Calculated effective electron mass, volume per atom and density of crystals of space group Imm2 that contain oxygen

The values below are calculated with PBE in CP2K and cover the effective electron mass, volume per atom and density of 9 crystals of space group Imm2 that contain oxygen. The calculations do not produce the mean atomic mass, which follows from the chemical formula.

| crystal | electron mass (mₑ) | mean atomic mass (u) | volume per atom (Å³) | density (g/cm³) |
|---|---|---|---|---|
| BaCaHf2O6 | 0.80 | 63.0 | 13.95 | 7.5 |
| BaCaSn2O6 | 0.33 | 51.1 | 14.27 | 5.9 |
| Al2SnPbO6 | 0.48 | 47.6 | 11.19 | 7.1 |
| ZrAl2PbO6 | 1.09 | 44.8 | 10.95 | 6.8 |
| HfSi2SnO8 | 0.32 | 40.1 | 10.40 | 6.4 |
| BaCaTi2O6 | 0.95 | 36.9 | 12.95 | 4.7 |
| SnSiO4 | 0.76 | 35.1 | 21.47 | 2.7 |
| Si3Sn2O10 | 0.78 | 32.1 | 26.51 | 2.0 |
| CaMgTi2O6 | 0.88 | 25.6 | 11.03 | 3.9 |

ZrAl2PbO6 has the largest effective electron mass in the table (1.09 mₑ), and HfSi2SnO8 has the smallest effective electron mass (0.32 mₑ). Knowing the effective electron mass of a crystal here says little about its mean atomic mass. Crystals that contain tin, 5 in number, reach a mean effective electron mass of 0.53 mₑ, while the others reach 0.93 mₑ.

These calculations leave open whether all the crystals can be made, since some of them are known only from theory.